# Values of lattice parameter c, Debye temperature, elastic constant C44 and elastic constant C11 for crystals of space group P4/mbm

Below are 10 crystals of space group P4/mbm. Their lattice parameter c, Debye temperature, elastic constant C44 and elastic constant C11 come from calculations with PET-OMAD-S, run in UPET 0.3.1.

```
crystal    c (Å)  elastic Debye temperature (K)  C44 (GPa)  C11 (GPa)
LaB2C2    3.9619                            653       76.4      399.8
LiLa2Rh2  3.7978                            189       19.1       79.3
Zr2TaGe2  3.7404                            358       92.2      246.3
YB2C2     3.5065                            832       91.8      519.9
Ta3B2     3.2692                            470      179.7      472.9
ScB2C2    3.2033                            941       64.4      558.9
Nb3C2     3.1401                            571      121.0      448.4
Li2Cd5    2.9666                            164        4.9       75.3
Li2Ga5    2.7851                            253       15.9       80.7
Li2Ge5    2.7569                            301       40.0       89.8
```

Sorting the rows by Debye temperature reveals a pattern. Crystals whose Debye temperature is higher tend to have an elastic constant C11 that is higher, though not in every case. LaB2C2 and Ta3B2 go against this tendency. LaB2C2 has the higher Debye temperature of the two (653 K and 470 K), but its elastic constant C11 of 399.8 GPa is lower than that of Ta3B2, which is 472.9 GPa. The Debye temperature falls steadily along ScB2C2 941 K, YB2C2 832 K, LaB2C2 653 K. Each step replaces one element by the next one down its group. The highest Debye temperature in this set belongs to ScB2C2, and the lowest Debye temperature belongs to Li2Cd5. Their values are 941 K and 164 K.